Computed minimum direct gaps for crystals that contain lead

We calculate the minimum direct gaps of 6 crystals that contain lead with PBE, using ABINIT, and collect the values in the table below. A relaxation with r2SCAN precedes these calculations and supplies the crystal structures. Unlike the other columns, the mean atomic mass requires no calculation beyond the formula.

```
crystal,structure,minimum direct gap (eV),mean atomic mass (u)
CaHf2PbO6,Amm2,3.4,70.0
Ba3Ta2PbO9,P6_3/mmc,3.2,75.0
SrCaHfPbO6,F-43m,2.7,60.9
PbS,P6_3/mmc,1.4,119.6
CsPbI3,cubic perovskite,1.4,144.2
Pb3SeS2,I4/mmm,0.4,127.4
```

Crystals with a larger minimum direct gap mostly have a lower mean atomic mass. CaHf2PbO6 departs from this tendency: its minimum direct gap is larger than that of SrCaHfPbO6 (3.4 eV against 2.7 eV), yet its mean atomic mass is higher (70.0 u against 60.9 u).